## Effective electron mass and mean nearest-neighbour distance of single layers that contain phosphorus

Listed below are 10 single layers that contain phosphorus together with their effective electron mass and mean nearest-neighbour distance. All values were obtained from r2SCAN calculations performed in VASP.

```
crystal,electron mass (mₑ),mean nearest-neighbour distance (Å)
Sn2AsPCl2,0.125,2.4048
SiP,0.267,2.2619
MgSnP2S6,0.673,2.1807
GeP,0.264,2.3384
Sb2AsPSe8,0.216,2.3183
Sn2SbPCl2,0.138,2.4362
Sb2AsPO8,1.012,1.6762
Sn2BiPCl2,0.111,2.4479
Sn2PNCl2,0.192,2.2290
Sb2AsPS8,0.565,2.1583
```

Values of the effective electron mass lie between 0.111 mₑ, for Sn2BiPCl2, and 1.012 mₑ, for Sb2AsPO8. As a tendency, the mean nearest-neighbour distance is smaller for crystals whose effective electron mass is larger. One case that departs from this is GeP, whose effective electron mass of 0.264 mₑ exceeds the 0.192 mₑ of Sn2PNCl2, while its mean nearest-neighbour distance of 2.3384 Å is larger than the 2.2290 Å of Sn2PNCl2. Averaged over the 4 crystals that contain chlorine, the effective electron mass is 0.142 mₑ, while the remaining crystals average 0.499 mₑ.